## Worked example: electron affinity, band gap and ionisation energy of films that contain fluorine

The electron affinity, band gap and ionisation energy of 11 films that contain fluorine appear in the table that follows. They come from calculations with HSE06@PBE, carried out in GPAW. The crystal structures had been relaxed beforehand with PBE.

\begin{tabular}{lrrrrr}
\hline
crystal & crystal structure & film & electron affinity (eV) & band gap (eV) & ionisation energy (eV) \\
\hline
BaSrF4(11-20) & R-3m & 8.6 Å & 0.8 & 7.467 & 8.26 \\
BaF2(010) & Pnma & 8.2 Å & 0.9 & 7.757 & 8.62 \\
CaF2(111) & – & 13 Å, F at the surface & 1.2 & 8.674 & 9.86 \\
LuF3(11-20) & P-3m1 & 5.8 Å & 1.4 & 9.165 & 10.53 \\
RbKGeF6(11-20) & P3m1 & 5.9 Å & 1.7 & 7.658 & 9.37 \\
CaMgF4(010) & Cmmm & 10.7 Å & 2.0 & 7.784 & 9.83 \\
PbF2(001) & Pnma & 3.9 Å & 2.2 & 5.677 & 7.85 \\
Na3Ag2F5(010) & Immm & 7.3 Å & 3.2 & 3.422 & 6.66 \\
MgZnF4(100) & Cmmm & 10.1 Å & 4.2 & 6.456 & 10.67 \\
CdF2(111) & fluorite & 12.7 Å & 4.9 & 5.074 & 9.97 \\
Si4F(111) & – & 13 Å, H-capped, F at the surface & 5.4 & 1.498 & 6.94 \\
\hline
\end{tabular}

The band gap is largest for LuF3(11-20) (9.165 eV) and smallest for Si4F(111) (1.498 eV). As a general tendency, where the band gap is larger, the electron affinity is smaller. This does not hold for every pair. Although the band gap of LuF3(11-20) (9.165 eV) is larger than that of BaSrF4(11-20) (7.467 eV), the electron affinity of LuF3(11-20) is larger: 1.4 eV against 0.8 eV.